For 9 crystals that contain rhodium, I computed the transverse speed of sound and elastic constant C12 with the unnamed plane-wave code at the HSE06 level, and the results are collected in the following table.

```
crystal               transverse speed of sound (km/s)  C12 (GPa)
TiAl5Rh (P4/mmm)                                 4.140       58.5
VRh3 (Cu3Au type)                                4.039      205.0
NbRhIr2 (P4/mmm)                                 3.606      210.9
Al3Rh (P6_3/mmc)                                 3.581      161.2
Rh2WMo (P4/mmm)                                  3.529       93.8
Ta2Al3Rh (P6_3/mmc)                              3.409      105.5
Nb6CoRh (Pm-3)                                   3.278      115.7
MnCoRhGe (F-43m)                                 2.894      128.8
In2Rh (antifluorite)                             1.909       83.7
```

Among these crystals, the elastic constant C12 reaches its maximum of 210.9 GPa for NbRhIr2 and its minimum of 58.5 GPa for TiAl5Rh. Sorting the crystals by elastic constant C12 does not bring their transverse speeds of sound into any recognizable pattern.